Each row is one of 20 crystals of space group R3. The columns give the elastic constant C13, Poisson's ratio and bulk modulus. These are calculated values (MACE-MPA-0+D3(BJ), MACE).

| crystal | C13 (GPa) | Poisson's ratio | bulk modulus (GPa) |
|---|---|---|---|
| Li2TaPO6 | 14.66 | 0.27 | 95.8 |
| RbLiNb2O6 | 16.31 | 0.27 | 37.5 |
| HfCdCl6 | 4.10 | 0.26 | 13.3 |
| Cr2SiGeTe6 | 13.47 | 0.24 | 28.9 |
| NaLiTa2O6 | 79.96 | 0.24 | 124.4 |
| LaYScAlO6 | 87.97 | 0.27 | 168.3 |
| ScGa3O6 | 117.33 | 0.32 | 189.7 |
| SnPbI6 | 8.76 | 0.33 | 12.0 |
| Y3GaO6 | 97.31 | 0.33 | 147.4 |
| YAl3O6 | 98.22 | 0.27 | 193.0 |
| ScBi3O6 | 65.64 | 0.38 | 97.2 |
| Al3GaS6 | 62.05 | 0.32 | 102.9 |
| Mg2TiGeO6 | 81.79 | 0.27 | 165.7 |
| Ga5BN6 | 77.96 | 0.26 | 176.4 |
| LuAl2GaO6 | 114.46 | 0.29 | 200.3 |
| MgZnGe2O6 | 85.25 | 0.30 | 171.8 |
| LuAl3O6 | 103.53 | 0.28 | 198.6 |
| Li2TaSbO6 | 20.43 | 0.29 | 81.8 |
| Li2TaAsO6 | 17.29 | 0.26 | 89.8 |
| Hf3Si3N8 | 104.12 | 0.29 | 169.0 |

Of all crystals in the table, ScGa3O6 has the highest elastic constant C13 (117.33 GPa). HfCdCl6 has the lowest elastic constant C13 (4.10 GPa). As a rule, a higher elastic constant C13 comes with a higher bulk modulus. There may be exceptions. Not all crystals follow it. Y3GaO6 has a higher elastic constant C13 than Ga5BN6, 97.31 GPa versus 77.96 GPa. Its bulk modulus, however, is lower: 147.4 GPa versus 176.4 GPa. Group the crystals by whether they contain lithium. The 5 that do have a mean elastic constant C13 of 29.73 GPa. Those that do not have a mean of 74.80 GPa.